The densities of states near the Fermi level given below for 9 crystals that contain niobium come from calculations with r2SCAN in GPAW. The column of mean atomic masses is derived from the formulas, not from the calculations. These calculations do not establish that all the crystals can be made, and some of them exist only on paper.

```
crystal     structure  mean atomic mass (u)  DOS within 0.2 eV of the Fermi level (states/eV per atom)
HfTiNb2N4        Pmm2                    59                                                      0.433
Ta5Nb            P2/m                   166                                                      1.252
NbPt2Mo            Pm                   145                                                      0.842
Ti3Nb2N5         Immm                    40                                                      0.447
Zr2Ti2NbN5       C2/m                    44                                                      0.381
HfNbPb2O6       Fm-3m                    78                                                      0.432
Ti2NbCN2         Imm2                    38                                                      0.348
NbWAsC           Pmma                    91                                                      0.506
NbWMo            P3m1                   124                                                      0.466
```

Ta5Nb stands out with the highest density of states near the Fermi level, 1.252 states/eV per atom, whereas the lowest value, 0.348 states/eV per atom, is found for Ti2NbCN2. There is a general tendency for the mean atomic mass to be higher where the density of states near the Fermi level is higher. Ti3Nb2N5 and HfNbPb2O6 run against this tendency. Although the density of states near the Fermi level of Ti3Nb2N5 is higher, 0.447 states/eV per atom as against 0.432 states/eV per atom, its mean atomic mass (40 u) is lower than that of HfNbPb2O6 (78 u).